Volume per atom and density of crystals that contain barium: calculated values

Below are 9 crystals that contain barium. Their volume per atom and density were computed at the PET-OMat-S level with UPET. Note on the mass column: it comes from the formula alone, not from the calculations.

```
crystal	volume per atom (Å³)	density (g/cm³)	mean atomic mass (u)
BaTaS3 (P6_3/mmc)	24.33	5.658	82.9
BaCu2As2 (I4/mmm)	21.04	6.539	82.9
BaSi2 (I4/mmm)	24.33	4.402	64.5
Ba2NbBiO6 (P4/mmm)	16.39	6.812	67.3
BaO2 (I4/mmm)	17.27	5.427	56.4
Ba2LaAg3O7 (Pmmm)	16.45	6.595	65.3
BaMg2P2 (P-3m1)	25.46	3.234	49.6
BaRh2B2 (I4/mmm)	17.86	6.782	73.0
BaSb2 (P2_1/m)	36.41	5.790	127.0
```

The volume per atom ranges from 16.39 Å³ for Ba2NbBiO6 to 36.41 Å³ for BaSb2. So BaSb2 has the largest value, and Ba2NbBiO6 has the smallest. Next we compare the density with the volume per atom. Crystals with a higher density mostly have a smaller volume per atom. An example against the trend is BaSb2 compared with BaSi2. With 5.790 g/cm³ against 4.402 g/cm³, BaSb2 has the higher density. Its volume per atom, however, is larger: 36.41 Å³ against 24.33 Å³. Compare BaSb2 with BaSi2. The atoms of BaSb2 take up more room, yet BaSb2 is the denser crystal. Its mean atomic mass is 127.0 u, while that of BaSi2 is 64.5 u. Since density is mass over volume per atom, the heavier atoms explain the result.